We calculated the gap between filled and empty levels and defect formation energy of 8 selenium vacancies with PBEsol, using Quantum ESPRESSO, and collect the results in the table below.

| crystal | crystal structure | defect | gap between filled and empty levels (eV) | defect formation energy (eV) |
|---|---|---|---|---|
| Pb4SeS3 | R-3m | Se vacancy, cell of 31 atoms | 0.0 | 2.2 |
| MnSe | NiAs type | Se vacancy, cell of 35 atoms | 0.0 | 3.1 |
| Hg6Te3Se2S | P3m1 | Se vacancy (site 2 of 2), cell of 35 atoms | 0.0 | 1.4 |
| BiSbTeSe2 | – | Se vacancy (next to 2 Bi and 1 Sb), sheet, cell of 19 atoms | 0.4 | 1.4 |
| YHSe | P-6m2 | Se vacancy, cell of 23 atoms | 0.6 | 4.2 |
| Zn2Cd4Se3S3 | P3m1 | Se vacancy (next to 4 Cd), cell of 35 atoms | 0.8 | 2.2 |
| MoSe2 | – | Se vacancy, sheet, cell of 35 atoms | 1.1 | 2.8 |
| Zn3CdSe2S2 | P3m1 | Se vacancy (next to 3 Cd and 1 Zn), cell of 31 atoms | 1.4 | 1.5 |

No systematic correlation between the defect formation energy and the gap between filled and empty levels is apparent in these data. The defects were treated as neutral, and their energies are referenced to atoms exchanged with the pure elements.